We run VASP with PBE+D3(BJ) on 13 crystals of space group Pnma and report their calculated maximum zone-centre phonon frequency without LO shift, mean nearest-neighbour distance and minimum direct gap in the table.

| crystal | max. phonon at Γ, no LO shift (cm⁻¹) | mean nearest-neighbour distance (Å) | minimum direct gap (eV) |
|---|---|---|---|
| AsPO4 | 1198.83 | 1.594 | 4.842 |
| Sb2Se3 | 215.30 | 2.692 | 0.815 |
| BiSI | 281.17 | 2.821 | 1.777 |
| HgO | 558.25 | 2.066 | 1.479 |
| Sb2S3 | 327.51 | 2.545 | 1.203 |
| SbOF | 592.63 | 2.016 | 3.452 |
| BaI2 | 108.91 | 3.490 | 3.288 |
| BiSBr | 285.63 | 2.769 | 1.982 |
| AlHO2 | 2814.28 | 1.373 | 5.879 |
| BaCl2 | 203.29 | 3.121 | 5.050 |
| SbSBr | 313.67 | 2.656 | 1.802 |
| SbBrO | 523.91 | 2.338 | 2.418 |
| BiSCl | 293.70 | 2.730 | 1.895 |

The maximum zone-centre phonon frequency without LO shift ranges from 108.91 cm⁻¹ for BaI2 to 2814.28 cm⁻¹ for AlHO2. A larger mean nearest-neighbour distance tends to go with a lower maximum zone-centre phonon frequency without LO shift in this set. One exception involves BiSBr and Sb2Se3. The mean nearest-neighbour distance of BiSBr is larger (2.769 Å against 2.692 Å), but its maximum zone-centre phonon frequency without LO shift is higher (285.63 cm⁻¹ against 215.30 cm⁻¹). For the 5 crystals that contain oxygen, the mean maximum zone-centre phonon frequency without LO shift is 1137.58 cm⁻¹, while the remaining crystals average 253.65 cm⁻¹.